Comparing density, Debye temperature and longitudinal speed of sound in crystals that contain phosphorus

Using UPET with PET-OMat-S, the density, Debye temperature and longitudinal speed of sound were calculated for 11 crystals that contain phosphorus. The table below shows what came out.

\begin{tabular}{lrrr}
\hline
crystal & density (g/cm³) & elastic Debye temperature (K) & longitudinal speed of sound (km/s) \\
\hline
Al3AgAsPTe2 (I2\_12\_12\_1) & 4.3 & 204.8 & 4.1 \\
In12BiSb2As3P6 (P1) & 5.2 & 230.6 & 3.9 \\
AlGa2BiP4 (Pm) & 4.5 & 256.5 & 4.2 \\
Ga6Sb3As2P (Pm) & 5.1 & 281.3 & 4.3 \\
K4Na2Al2AsP3 (Cm) & 2.2 & 294.0 & 4.4 \\
CaZnNiP2 (I-4m2) & 4.7 & 324.3 & 4.8 \\
Al4SbAsP2 (Cm) & 3.2 & 400.6 & 6.1 \\
Mg3PCl3 (Pm-3m) & 2.4 & 462.7 & 6.5 \\
CdCo2Sb2P6O24 (R-3) & 3.8 & 475.2 & 5.8 \\
Sc4AsP3 (Pm-3m) & 3.7 & 482.3 & 6.7 \\
LiNiP (Pnma) & 4.3 & 509.6 & 6.4 \\
\hline
\end{tabular}

The crystal with the highest longitudinal speed of sound is Sc4AsP3 (6.7 km/s), and the one with the lowest longitudinal speed of sound is In12BiSb2As3P6 (3.9 km/s). The longitudinal speed of sound and the Debye temperature tend to go together here. In most cases, a crystal whose longitudinal speed of sound is higher also has a Debye temperature that is higher, although there can be exceptions. We can see an exception when we compare Al3AgAsPTe2 with In12BiSb2As3P6. Al3AgAsPTe2 has the higher longitudinal speed of sound (4.1 km/s against 3.9 km/s), and yet its Debye temperature of 204.8 K is lower than the 230.6 K of In12BiSb2As3P6.